Using VASP 6.6.1 with r2SCAN+D3(BJ), the density, band gap and lattice parameter a were calculated for 11 crystals with the cubic perovskite structure, and the table below gives the values.

```
crystal	density (g/cm³)	band gap (eV)	a (Å)
SiPbO3	9.40	2.4	3.685
LaAlO3	6.62	4.0	3.772
LaAlSe3	5.72	0.0	4.889
CsCdF3	5.61	4.1	4.473
RbHgBr3	5.13	0.0	5.543
CsPbI3	4.80	1.6	6.294
LaAlS3	4.37	0.3	4.636
CsSnBr3	4.19	0.6	5.798
CsPbCl3	4.15	2.4	5.630
CsCdCl3	4.08	2.5	5.231
CsCaBr3	3.75	5.2	5.673
```

A tendency can be seen for the density to be lower in crystals whose lattice parameter a is larger. CsPbI3 and CsCdCl3 run against this tendency: the lattice parameter a of CsPbI3 is larger (6.294 Å against 5.231 Å), yet its density is higher (4.80 g/cm³ against 4.08 g/cm³).